The table below lists the band gap and net spin moment per atom of 15 crystals of four elements, all calculated with PBE in CP2K. Structures: relaxed earlier with r2SCAN, then used as they were.

| crystal | band gap (eV) | net moment per atom (μB) |
|---|---|---|
| KNaNiF4 (I4mm) | 2.0 | 0.000 |
| Ti2TaVO8 (Cm) | 0.3 | 0.167 |
| Ba2NiWO6 (Fm-3m) | 1.4 | 0.200 |
| NiWPb2O6 (I4/m) | 1.3 | 0.200 |
| TaFePb2O6 (C2/m) | 0.5 | 0.500 |
| Mn2Cd4Se3S3 (P3m1) | 0.2 | 0.833 |
| HfTi2VO8 (Cm) | 0.4 | 0.083 |
| Hf2TiMoO8 (Pmm2) | 0.0 | 0.036 |
| LaMnSbO (P4/nmm) | 0.4 | 0.000 |
| Hf2TiVO8 (Cm) | 0.2 | 0.083 |
| BaTiFe2O6 (R3) | 0.9 | 0.000 |
| Sc2TiFeO6 (Amm2) | 0.8 | 0.400 |
| SrMnSbF (P4/nmm) | 0.5 | 0.000 |
| SrTi2B2O7 (R32) | 0.3 | 0.167 |
| YNbMn2O6 (Cc) | 1.0 | 1.000 |

I don't see any clear relation between net spin moment per atom and band gap in this table. 4 of the crystals contain manganese. Their net spin moment per atom averages 0.458 μB, while the others come to 0.167 μB.